Calculations with PET-MAD-S 1.6 in UPET gave the formation energy, bulk modulus, mean nearest-neighbour distance and Young's modulus of 10 crystals that contain magnesium, which the table reports.

| crystal | formation energy (eV/atom) | bulk modulus (GPa) | mean nearest-neighbour distance (Å) | Young's modulus (GPa) |
|---|---|---|---|---|
| MgZn3C4N8 (R-3m) | -0.326 | 114 | 1.4622 | 104.8 |
| MgAgF3 (cubic perovskite) | -2.779 | 90 | 2.1145 | 112.4 |
| MgZn3HgS5 (R3m) | -0.966 | 66 | 2.3658 | 66.1 |
| MgZn2SeS2 (Imm2) | -1.162 | 65 | 2.3851 | 71.7 |
| KMg2GaS4 (I-42m) | -1.391 | 42 | 2.4221 | 44.0 |
| Mg3Zn2Cd3Se3S5 (Cm) | -1.125 | 57 | 2.4435 | 53.4 |
| Mg5Te3Se2 (R-3m) | -1.155 | 53 | 2.8557 | 87.5 |
| YMgAg (P6_3/mmc) | -0.207 | 53 | 2.9629 | 49.5 |
| K2Mg2SbP (P4mm) | -0.768 | 28 | 2.9941 | 48.6 |
| Mg10TlPb (C2) | -0.027 | 40 | 3.1763 | 45.3 |

- The Young's modulus is highest for MgAgF3, at 112.4 GPa, and lowest for KMg2GaS4, at 44.0 GPa.
- In most cases, a higher bulk modulus goes with a higher Young's modulus.
- MgZn3HgS5 and Mg5Te3Se2 depart from this tendency. The bulk modulus of MgZn3HgS5 is higher (66 GPa against 53 GPa), but its Young's modulus is lower (66.1 GPa against 87.5 GPa).